The density, lattice parameter a and formation energy of 10 crystals with the cubic Laves structure were calculated with vdW-DF-cx in SIESTA 5.4.2, and the results are collected in the following table.

```
crystal,density (g/cm³),a (Å),formation energy (eV/atom)
SrLi2,1.76,9.15,-0.05
CaLi2,1.07,8.75,-0.03
SrAl2,3.38,8.22,-0.37
LaAl2,4.83,8.10,-0.50
CaAl2,2.47,7.97,-0.39
CaPd2,7.63,7.61,-0.72
ScAl2,3.04,7.56,-0.50
NaPt2,12.91,7.52,-0.25
CaIr2,13.30,7.51,-0.41
CaNi2,5.95,7.06,-0.14
```

Density and lattice parameter a are negatively correlated in this set: crystals whose density is higher mostly have a smaller lattice parameter a. The trend does not hold for SrAl2 and CaAl2. Although the density of SrAl2, 3.38 g/cm³, is higher than that of CaAl2, 2.47 g/cm³, the lattice parameter a of SrAl2 (8.22 Å) is larger than that of CaAl2 (7.97 Å). Among these crystals, CaIr2 has the highest density (13.30 g/cm³) and CaLi2 the lowest density (1.07 g/cm³).